# Table of band gaps for crystals of space group P-3m1

This entry covers 15 crystals of space group P-3m1. Their band gaps come from G0W0@LDA calculations run in ABINIT. Each crystal structure had first been relaxed with PBEsol, and these calculations build on that. The mean atomic mass in the table is not a calculated result. It follows directly from the formula.

```
crystal   mean atomic mass (u)  band gap (eV)
KTlI2                    124.3            4.4
KTlBr2                   100.8            4.9
Cs2PtC2                   97.0            1.7
Rb2PtC2                   78.0            1.6
SrMg2Sb2                  76.0            1.5
Sr3TeO2                   70.4            1.0
CaMg2Sb2                  66.4            1.4
Sr3SeO2                   62.3            2.9
K2PtC2                    59.5            1.4
Y2InN3                    55.8            2.2
K2AgCl3                   48.7            5.0
CaZn2P2                   46.6            1.7
Sc2GaN3                   33.6            1.9
Mg3P2                     27.0            2.0
Sc2AlN3                   26.5            1.4
```

K2AgCl3 has the largest band gap in the table, at 5.0 eV, and Sr3TeO2 the smallest, at 1.0 eV. The band gap and the mean atomic mass vary largely independently of each other across the table. The 4 crystals that contain potassium have a mean band gap of 3.9 eV, the others one of 1.8 eV.